For 10 crystals of space group Ibam I ran MACE-MPA-0+D3(BJ) calculations in MACE 0.3.16. The table shows the resulting volume per atom and lattice parameter b. I didn't compute the mean atomic mass. It is simply worked out from the formula.

```
crystal  volume per atom (Å³)  mean atomic mass (u)   b (Å)
SnS2                     28.4                 60.94   8.634
GeS2                     25.3                 45.58   8.986
SiSe2                    28.5                 62.01   9.498
SiS2                     24.2                 30.74   9.892
CuSiO3                   11.5                 27.93  10.050
Mg7SiN6                  11.1                 20.16  10.148
BeBr2                    26.8                 56.27  10.695
MgSiO3                   14.2                 20.08  10.777
BeI2                     32.1                 87.60  11.033
CdCl2                    27.8                 61.10  12.091
```

I see a tendency for a higher mean atomic mass to come with a larger volume per atom, with a few entries that don't follow it. I'd point to CuSiO3 and MgSiO3 as one exception. The mean atomic mass is 27.93 u for CuSiO3 and 20.08 u for MgSiO3, while the volume per atom is 11.5 Å³ for CuSiO3 and 14.2 Å³ for MgSiO3, so the volume per atom of CuSiO3 is smaller despite its higher mean atomic mass. Taking only the 5 crystals that contain silicon, the average volume per atom is 17.9 Å³. The remaining crystals average 28.1 Å³.